Crystals of space group Pmm2 compared by density of states near the Fermi level and volume per atom

The table below lists the density of states near the Fermi level and volume per atom of 8 crystals of space group Pmm2, calculated with MS2 in VASP. Only the mean atomic mass stands apart from the calculated values, because it is determined by the formula.

| crystal | DOS within 0.2 eV of the Fermi level (states/eV per atom) | mean atomic mass (u) | volume per atom (Å³) |
|---|---|---|---|
| Al2Ga2PN3 | 0.03 | 33 | 12.70 |
| TiNbPb2O6 | 0.27 | 65 | 12.93 |
| Hf2SN | 0.46 | 101 | 14.31 |
| Ti2W2Si3Ge | 0.37 | 78 | 14.64 |
| Al2In2PN3 | 0.07 | 45 | 14.85 |
| Hf2SeN | 0.47 | 112 | 15.41 |
| NbWSiGe | 0.52 | 94 | 15.75 |
| Hf2TeN | 0.47 | 125 | 17.26 |

The table suggests that the density of states near the Fermi level generally follows the volume per atom: crystals whose volume per atom is larger mostly have a density of states near the Fermi level that is higher too. Al2In2PN3 is one case that doesn't fit. Its volume per atom of 14.85 Å³ is larger than the 14.31 Å³ of Hf2SN. Its density of states near the Fermi level of 0.07 states/eV per atom is lower than the 0.46 states/eV per atom of Hf2SN.

The volume per atom is largest for Hf2TeN, where it reaches 17.26 Å³, and smallest for Al2Ga2PN3, where it comes to 12.70 Å³. Along Hf2SN 14.31 Å³, Hf2SeN 15.41 Å³, Hf2TeN 17.26 Å³, where only one element changes and it descends its group, the volume per atom increases at every step. Averaging over the 3 crystals that contain hafnium, we obtain a volume per atom of 15.66 Å³, whereas the rest of the table gives 14.17 Å³.